Calculations with SOGGA in VASP 6.6.1 provide the volume per atom, band gap and minimum optical phonon frequency of the 10 crystals of four elements shown in the table below.

```
crystal	structure	volume per atom (Å³)	band gap (eV)	min. optical phonon at Γ (cm⁻¹)
YSc2InN4	P4/mmm	12.34	0.390	-74.06
AlGa2AsN2	P3m1	13.96	0.000	55.87
Al4SeC2S	I-4	15.70	1.253	152.91
Ga2InAsN2	P3m1	16.08	0.000	63.62
Ga2SbAsN2	P3m1	16.88	0.000	71.31
SrGaSiH	P3m1	17.79	0.172	136.18
In4SeC2S	I-4	20.87	0.510	63.36
MgZn2SeS2	I-4m2	21.17	1.953	71.37
ZnCu2GeSe4	I-42m	21.18	0.000	57.74
Mg2AlCuSe4	I-42m	23.45	1.382	56.59
```

The minimum optical phonon frequency ranges from -74.06 cm⁻¹ for YSc2InN4 to 152.91 cm⁻¹ for Al4SeC2S. Within this set of crystals, the minimum optical phonon frequency does not appear to depend on the band gap in any systematic way. The 3 crystals that contain indium have a mean minimum optical phonon frequency of 17.64 cm⁻¹, compared with 86.00 cm⁻¹ for the remainder.

By the usual convention, imaginary phonon frequencies appear in the table as negative numbers. Any such entry signals that the structure is unstable in this arrangement.